The following table covers 11 crystals of three elements and gives their transverse speed of sound, longitudinal speed of sound and Poisson's ratio as calculated with MACE-MPA-0 in MACE.

| crystal | transverse speed of sound (km/s) | longitudinal speed of sound (km/s) | Poisson's ratio |
|---|---|---|---|
| SrCd2Bi2 (P-3m1) | 0.992 | 2.34 | 0.3901 |
| CaNbO3 (cubic perovskite) | 3.801 | 7.82 | 0.3456 |
| Ba3In2O6 (I4/mmm) | 2.370 | 4.60 | 0.3194 |
| LaInPt (P-62m) | 1.835 | 3.54 | 0.3165 |
| B2PN (P3m1) | 5.480 | 10.07 | 0.2899 |
| Pb5Se3S2 (C2/m) | 1.715 | 3.14 | 0.2883 |
| HfSnO4 (Cmmm) | 3.432 | 6.28 | 0.2870 |
| Sn4Se3S5 (R3m) | 2.176 | 3.69 | 0.2327 |
| Hf3Nb2C5 (R-3m) | 4.232 | 7.16 | 0.2320 |
| HfTaC2 (P4/mmm) | 4.132 | 6.86 | 0.2157 |
| Ti5CN4 (C2/m) | 5.957 | 9.86 | 0.2129 |

The transverse speed of sound ranges from 0.992 km/s for SrCd2Bi2 up to 5.957 km/s for Ti5CN4. A higher longitudinal speed of sound usually goes with a higher transverse speed of sound in this set. CaNbO3 and Hf3Nb2C5 go the other way. CaNbO3 has the higher longitudinal speed of sound, 7.82 km/s against 7.16 km/s, and still its transverse speed of sound is lower, 3.801 km/s against 4.232 km/s. For the 3 crystals that contain carbon, the transverse speed of sound averages 4.774 km/s. The rest average 2.725 km/s.